Screening results: density of states near the Fermi level, mean nearest-neighbour distance and formation energy for crystals of space group Pmc2_1

Using GPAW 26.7.0 with PBE, we computed the density of states near the Fermi level, mean nearest-neighbour distance and formation energy for a set of 10 crystals of space group Pmc2_1, listed in the table that follows. One column, the mean atomic mass, is simply worked out from the formula rather than calculated.

| crystal | DOS within 0.2 eV of the Fermi level (states/eV per atom) | mean nearest-neighbour distance (Å) | formation energy (eV/atom) | mean atomic mass (u) |
|---|---|---|---|---|
| FeCoC2 | 0.542 | 1.730 | 0.54 | 35 |
| FeCoB2 | 0.545 | 1.962 | -0.36 | 34 |
| ZnCuSe2 | 0.645 | 2.415 | -0.37 | 72 |
| ZnCuS2 | 0.669 | 2.295 | -0.45 | 48 |
| NiPdSi2 | 0.261 | 2.352 | -0.50 | 55 |
| ScNbSi2 | 0.268 | 2.546 | -0.73 | 49 |
| HfTiSi2 | 0.283 | 2.542 | -0.76 | 71 |
| ZrTiSi2 | 0.312 | 2.550 | -0.82 | 49 |
| ZnCuO2 | 0.731 | 1.987 | -0.84 | 40 |
| ZrHfSi2 | 0.251 | 2.603 | -0.88 | 81 |

Among these crystals, FeCoC2 has the highest formation energy, at 0.54 eV/atom, while ZrHfSi2 has the lowest formation energy, at -0.88 eV/atom. On the whole, the formation energy and the mean nearest-neighbour distance run against each other: where the formation energy is higher, the mean nearest-neighbour distance tends to be smaller.

An exception to this trend shows up with ZnCuSe2 and ZnCuO2. Although ZnCuSe2 has the higher formation energy of the two (-0.37 eV/atom against -0.84 eV/atom), its mean nearest-neighbour distance is larger, at 2.415 Å against 1.987 Å. In the series ZnCuO2 -0.84 eV/atom, ZnCuS2 -0.45 eV/atom, ZnCuSe2 -0.37 eV/atom, only one element changes, moving down its group, and the formation energy rises at every step.